We report calculated ionisation energy, electron affinity and minimum direct gap for 11 films that contain oxygen. Calculations used WC in SIESTA 5.4.2.

```
crystal	crystal structure	film	ionisation energy (eV)	electron affinity (eV)	minimum direct gap (eV)
In2O3(0001)	R-3c	7.3 Å	7.2	5.53	1.7
GeO2(0001)	P3_121	9.4 Å	8.1	5.45	2.6
HfTiSeO3(001)	–	7 Å, Se at the surface	6.0	4.69	1.4
Ag2O(111)	Pn-3m	5.4 Å	5.4	4.67	0.7
CO2(001)	P4_12_12	9.9 Å	8.8	3.60	5.4
LaVO4(100)	I4_1/amd	3.8 Å	6.7	3.27	3.6
LaBO3(010)	–	8 Å, O at the surface	6.2	2.36	3.8
Y3AlO6(0001)	–	10 Å, Al at the surface	6.4	2.28	4.2
MgO(001)	–	10 Å, Mg at the surface	5.1	1.12	4.0
LaOF(11-20)	R-3m	4.0 Å	4.9	0.61	4.3
Y2O3(0001)	–	10 Å, Y at the surface	3.6	0.48	3.2
```

Among the listed crystals, ionisation energy is highest for CO2(001) (8.8 eV) and lowest for Y2O3(0001) (3.6 eV). Crystals with a higher ionisation energy tend to have a larger electron affinity. LaVO4(100) deviates from this trend: its ionisation energy (6.7 eV) exceeds that of HfTiSeO3(001) (6.0 eV), yet its electron affinity (3.27 eV) is smaller than that of HfTiSeO3(001) (4.69 eV). A second exception is Y3AlO6(0001) against Ag2O(111): the ionisation energy of Y3AlO6(0001) is higher (6.4 eV against 5.4 eV), yet its electron affinity is smaller (2.28 eV against 4.67 eV).